**Computed substitution energy, distance to the site's neighbours and change in volume per atom: sulfur-doped crystals**

Each row of the table below is one of 8 sulfur-doped crystals. The columns give the substitution energy, distance to the site's neighbours and change in volume per atom, which we calculated with PBEsol in the unnamed plane-wave code.

| crystal | crystal structure | defect | substitution energy (eV) | mean distance to neighbours (Å) | change in volume (%) |
|---|---|---|---|---|---|
| TiBi2O5 | Cmc2_1 | S-doped, cell of 32 atoms | 2.63 | 2.23 | 3.1 |
| BaRuO3 | R-3m | S-doped, cell of 30 atoms | 2.27 | 2.30 | 2.9 |
| Ti8C5 | R-3m | S-doped, cell of 26 atoms | -0.14 | 2.26 | 2.5 |
| ScAlN2 | C2/m | S-doped, cell of 48 atoms | 2.16 | 2.35 | 2.4 |
| AlN | zinc blende | S-doped, cell of 54 atoms | 3.28 | 2.21 | 2.2 |
| SiGe | P2_1/m | S-doped, +2% biaxial strain in the (001) plane, cell of 32 atoms | 1.07 | 2.53 | -0.2 |
| Nb4VSe8 | P6_3/mmc | S-doped, cell of 26 atoms | -0.42 | 2.44 | -0.4 |
| Sr3Si2Sb4 | C2/c | S-doped, cell of 36 atoms | -1.34 | 2.24 | -1.9 |

Of all the crystals, S-doped TiBi2O5 had the largest change in volume per atom (3.1 %), while S-doped Sr3Si2Sb4 had the smallest (-1.9 %). As a rule, a larger change in volume per atom went along with a higher substitution energy in this table. The rule was a tendency, and it had exceptions. The trend did not hold for every pair. S-doped BaRuO3 had the larger change in volume per atom (2.9 % against 2.2 %), yet its substitution energy (2.27 eV) was lower than that of S-doped AlN (3.28 eV).

The defect energies were for neutral defects, with atoms exchanged with the pure elements.